For 10 films that contain carbon, we calculated the surface energy and work function with PBEsol in CP2K 2026.2, and the results are gathered in the table below.

| crystal | crystal structure | film | surface energy (J/m²) | work function (eV) |
|---|---|---|---|---|
| Si2GeC(11-20) | R3m | 5.1 Å | 0.8 | 4.691 |
| Zr4P4C(100) | I4/mmm | 9.2 Å | 0.8 | 4.620 |
| Si5C(100) | Imm2 | 7.1 Å | 1.4 | 5.031 |
| TiTa2W2C5(110) | I4/mmm | 4.4 Å | 1.8 | 3.734 |
| HfTaC2(110) | P4/mmm | 6.8 Å | 1.9 | 3.664 |
| MoSiC2(11-20) | P6_3mc | 4.6 Å | 2.0 | 4.840 |
| Ti2AlC(11-20) | P6_3/mmc | 6.1 Å | 2.7 | 3.404 |
| Nb2C(100) | Pnma | 16.3 Å | 3.4 | 3.276 |
| ZrHfCN(11-20) | R3m | 6.5 Å | 3.4 | 3.463 |
| Mo2C(001) | Pbcn | 10.4 Å | 3.6 | 3.139 |

Crystals with a higher surface energy mostly have a smaller work function, although this is a tendency rather than a strict rule. An exception appears with MoSiC2(11-20) and Zr4P4C(100). The work function of MoSiC2(11-20) is larger (4.840 eV, against 4.620 eV for Zr4P4C(100)), even though MoSiC2(11-20) has the higher surface energy (2.0 J/m², against 0.8 J/m²). If we separate out the 3 crystals that contain silicon, their work function averages 4.854 eV. For the rest, the average is 3.614 eV.